**A table of crystals of space group I4/mmm with their volume per atom, Debye temperature and density**

Let us work through a set of 13 crystals of space group I4/mmm. Their volume per atom, Debye temperature and density were calculated with UPET 0.3.1 at the PET-OMAD-S level and are listed below.

\begin{tabular}{lrrr}
\hline
crystal & volume per atom (Å³) & elastic Debye temperature (K) & density (g/cm³) \\
\hline
Al3InN4 & 9.534 & 825.6 & 5.5 \\
Y2Sc3N5 & 12.499 & 750.4 & 5.1 \\
Zr2HfC3 & 12.569 & 579.7 & 8.7 \\
CaNi2Si2 & 14.889 & 444.5 & 4.8 \\
WGe2 & 14.907 & 450.4 & 12.2 \\
YPd2Si2 & 16.634 & 354.5 & 7.1 \\
KLiO & 19.495 & 274.2 & 1.8 \\
SrAl4 & 21.748 & 255.1 & 3.0 \\
Mg4Te2SeS & 22.421 & 326.2 & 4.3 \\
W2S5O & 22.645 & 342.1 & 5.0 \\
BaAl4 & 22.936 & 314.4 & 3.6 \\
Sn4PbS5 & 24.040 & 239.6 & 5.8 \\
Ca & 40.498 & 218.3 & 1.6 \\
\hline
\end{tabular}

The Debye temperature ranges from 218.3 K for Ca up to 825.6 K for Al3InN4. Comparing the columns, crystals with a higher Debye temperature mostly have a smaller volume per atom. An exception appears with W2S5O and KLiO. Although W2S5O has the higher Debye temperature (342.1 K against 274.2 K), its volume per atom of 22.645 Å³ is larger than the 19.495 Å³ of KLiO. BaAl4 and SrAl4 also go against the tendency. The Debye temperature of BaAl4 is higher (314.4 K versus 255.1 K), and still the volume per atom of BaAl4, at 22.936 Å³, is larger than that of SrAl4, at 21.748 Å³.